Computed minimum direct gap and volume per atom for a set of crystals that contain beryllium

Listed below are the minimum direct gap and volume per atom of 13 crystals that contain beryllium, each of them calculated at the LDA level with GPAW.

```json
[
  {"crystal": "BeCdTeSe", "structure": "P3m1", "minimum direct gap (eV)": 0.497, "volume per atom (Å³)": 24.09},
  {"crystal": "BeCdHgSe3", "structure": "P3m1", "minimum direct gap (eV)": 0.206, "volume per atom (Å³)": 23.63},
  {"crystal": "BeTe", "structure": "wurtzite", "minimum direct gap (eV)": 2.850, "volume per atom (Å³)": 21.42},
  {"crystal": "BeWO4", "structure": "F-43m", "minimum direct gap (eV)": 5.178, "volume per atom (Å³)": 19.32},
  {"crystal": "Be2TeSe", "structure": "P-4m2", "minimum direct gap (eV)": 1.676, "volume per atom (Å³)": 18.90},
  {"crystal": "CaBe2As2", "structure": "P-3m1", "minimum direct gap (eV)": 1.276, "volume per atom (Å³)": 16.78},
  {"crystal": "CaBe2P2", "structure": "P-3m1", "minimum direct gap (eV)": 1.272, "volume per atom (Å³)": 15.25},
  {"crystal": "BeS", "structure": "P-3m1", "minimum direct gap (eV)": 4.599, "volume per atom (Å³)": 15.04},
  {"crystal": "BeSe", "structure": "NiAs type", "minimum direct gap (eV)": 2.437, "volume per atom (Å³)": 14.15},
  {"crystal": "BeF2", "structure": "P6_222", "minimum direct gap (eV)": 7.943, "volume per atom (Å³)": 11.96},
  {"crystal": "ZnBe3O4", "structure": "Amm2", "minimum direct gap (eV)": 3.728, "volume per atom (Å³)": 8.17},
  {"crystal": "BeO", "structure": "wurtzite", "minimum direct gap (eV)": 7.739, "volume per atom (Å³)": 6.77},
  {"crystal": "BeO", "structure": "rock salt", "minimum direct gap (eV)": 8.875, "volume per atom (Å³)": 5.83}
]
```

- The volume per atom and the minimum direct gap tend to run in opposite directions here: a larger volume per atom usually goes together with a smaller minimum direct gap.
- BeTe runs against this tendency: its volume per atom of 21.42 Å³ is larger than that of CaBe2P2 (15.25 Å³), yet its minimum direct gap, 2.850 eV, is larger than the 1.272 eV found for CaBe2P2.
- The comparison of BeWO4 with BeSe gives a further exception. Here the larger volume per atom belongs to BeWO4 (19.32 Å³, against 14.15 Å³ for BeSe), while the minimum direct gap of BeWO4, at 5.178 eV, is larger than the 2.437 eV found for BeSe.
- Of all the crystals listed, BeCdTeSe shows the largest volume per atom (24.09 Å³), while the smallest volume per atom belongs to BeO (rock salt) (5.83 Å³).
- For the 4 crystals that contain oxygen, the volume per atom averages 10.02 Å³, whereas for the remaining crystals it averages 17.91 Å³.